### Computed maximum zone-centre phonon frequency without LO shift, volume per atom and minimum optical phonon frequency for crystals of space group P2_13

We calculate the maximum zone-centre phonon frequency without LO shift, volume per atom and minimum optical phonon frequency of 13 crystals of space group P2_13 with PBEsol, using the unnamed plane-wave code, and collect the results in the table below.

```
crystal  max. phonon at Γ, no LO shift (cm⁻¹)  volume per atom (Å³)  min. optical phonon at Γ (cm⁻¹)
AuSnSb                                 163.05                24.349                            45.27
OsPb                                   177.03                18.719                            36.97
PtSbAs                                 239.10                20.092                            83.15
OsGe                                   310.09                14.548                            94.92
PbSeO                                  407.60                19.312                            51.94
GeSeO                                  413.88                14.648                            41.41
RuSi                                   445.14                12.892                           163.46
SnSeO                                  452.63                17.122                            87.42
MoSeO                                  462.70                14.340                            89.40
OsSi                                   474.59                13.337                           120.40
FeSi                                   478.96                10.672                           215.62
ZrSeO                                  527.94                16.220                           131.49
HfSO                                   595.78                14.994                           103.98
```

The data show a broad trend in which the volume per atom is smaller where the minimum optical phonon frequency is higher. The tendency does not hold for ZrSeO and MoSeO. With a minimum optical phonon frequency of 131.49 cm⁻¹, ZrSeO exceeds MoSeO (89.40 cm⁻¹) in this respect, but its volume per atom of 16.220 Å³ is larger than that of MoSeO, which is 14.340 Å³. Crystals that contain silicon, 3 in number, reach a mean volume per atom of 12.300 Å³, while the others reach 17.434 Å³.